**Calculated elastic constant C44, Young's modulus, mean nearest-neighbour distance and Debye temperature of crystals of space group R3m**

The table below lists the elastic constant C44, Young's modulus, mean nearest-neighbour distance and Debye temperature of 11 crystals of space group R3m, calculated with MACE-MPA-0 in MACE.

\begin{tabular}{lrrrr}
\hline
crystal & C44 (GPa) & Young's modulus (GPa) & mean nearest-neighbour distance (Å) & elastic Debye temperature (K) \\
\hline
ZnSiN2 & 68 & 221 & 1.792 & 647 \\
Sc4ZnCdO8 & 31 & 130 & 2.047 & 476 \\
SrCaPt3O8 & 26 & 100 & 2.100 & 306 \\
Zr2HfNb2N5 & 146 & 284 & 2.247 & 513 \\
ZnCuTeS & 14 & 41 & 2.374 & 200 \\
ZrCoSi2Ge2 & 84 & 146 & 2.414 & 405 \\
Al4Ga3As7 & 30 & 90 & 2.477 & 331 \\
Ni2PdPt & 63 & 198 & 2.540 & 336 \\
NiCu2Ag & 38 & 120 & 2.561 & 312 \\
Ge4TeSe3 & 18 & 39 & 2.688 & 188 \\
DyTlTeSe & 20 & 49 & 3.083 & 170 \\
\hline
\end{tabular}

The mean nearest-neighbour distance ranges from 1.792 Å for ZnSiN2 to 3.083 Å for DyTlTeSe. Where the mean nearest-neighbour distance is larger, the Debye temperature is in most cases lower.

Compared with SrCaPt3O8, ZrCoSi2Ge2 has the larger mean nearest-neighbour distance (2.414 Å against 2.100 Å), but its Debye temperature, 405 K, is higher than the 306 K of SrCaPt3O8. An exception of the same kind is Ni2PdPt compared with ZnCuTeS. Here Ni2PdPt has the larger mean nearest-neighbour distance (2.540 Å against 2.374 Å for ZnCuTeS), and its Debye temperature is nevertheless higher (336 K against 200 K). A close match in mean nearest-neighbour distance does not mean a close match in Debye temperature: ZnCuTeS and ZrCoSi2Ge2 have 2.374 Å and 2.414 Å, but 200 K and 405 K.